The calculations covered 17 crystals of four elements. They were done in VASP with PBEsol. The table records the band gap and static permittivity for each. Measured band gaps are usually larger than those from PBEsol.

```
crystal      structure  band gap (eV)  static relative permittivity
LiMgAlF6          P312            7.7                           5.8
NbAg3Te3S          R3m            0.9                           8.0
MgZnTeSe          P3m1            1.6                           9.3
Ca6As3BrCl2       P31m            1.7                           9.9
Li2GeTeO6           R3            3.2                          10.5
Y2ScAg3O6         C2/m            2.4                          11.6
Al2Ga2AsP3          Cm            1.4                          12.0
HfSi2GeO8         C222            3.5                          14.3
Li2CdSiO4         Pmm2            1.6                          14.7
Sr3LiSbO6         R-3c            3.3                          14.8
HfSiGeN4            Cc            1.4                          14.9
NaLi5Br2Cl4       C2/m            5.1                          24.5
KLaTiO4         P4/nmm            2.4                          25.3
Li2YInO4         I-4m2            2.6                          37.7
Sr2ZrHfO6       P4/mbm            3.8                          40.5
Zr2TiPb3O9        P3m1            2.8                         109.3
Sr2ScNbO6        Fm-3m            2.7                         235.2
```

- The static permittivity ranged from 5.8 for LiMgAlF6 to 235.2 for Sr2ScNbO6.
- We looked for a link between band gap and static permittivity. The table showed none that was clear.
- The 3 crystals that contain strontium had a mean static permittivity of 96.8. The others averaged 22.0.